**Results for films with (110) faces that contain arsenic: ionisation energy, band gap and electron affinity**

Calculations with HSE06@PBE, carried out in GPAW 26.7.0, provided the ionisation energy, band gap and electron affinity of the 6 films with (110) faces that contain arsenic given in the table. All calculations were performed on structures previously relaxed with PBEsol.

```
crystal,crystal structure,film,ionisation energy (eV),band gap (eV),electron affinity (eV)
Ga3AsP2(110),Cmc2_1,3.8 Å,6.15,2.88,3.27
GaAs(110),zinc blende,4.0 Å,5.59,2.18,3.42
GaAlAs2(110),Pmn2_1,7.2 Å,4.68,1.06,3.62
Al2SbAs(110),–,"9 Å, As at the surface",5.32,1.42,3.89
Al7Sb2As5(110),–,"14 Å, Sb at the surface",5.08,0.87,4.21
AlAs(110),zinc blende,6.0 Å,5.75,0.88,4.87
```

With 4.87 eV, AlAs(110) has the largest electron affinity of all crystals in the table, whereas the electron affinity of Ga3AsP2(110) is smallest, at 3.27 eV. In general, a larger band gap is accompanied by a smaller electron affinity. This trend is not followed by Al2SbAs(110) and GaAlAs2(110). For Al2SbAs(110), the band gap is 1.42 eV and the electron affinity is 3.89 eV, while for GaAlAs2(110) they are 1.06 eV and 3.62 eV. Thus the band gap of Al2SbAs(110) is larger, but its electron affinity is larger. When the crystals are divided according to whether they contain gallium, the mean electron affinity is 3.44 eV for the 3 that do and 4.32 eV for those that do not.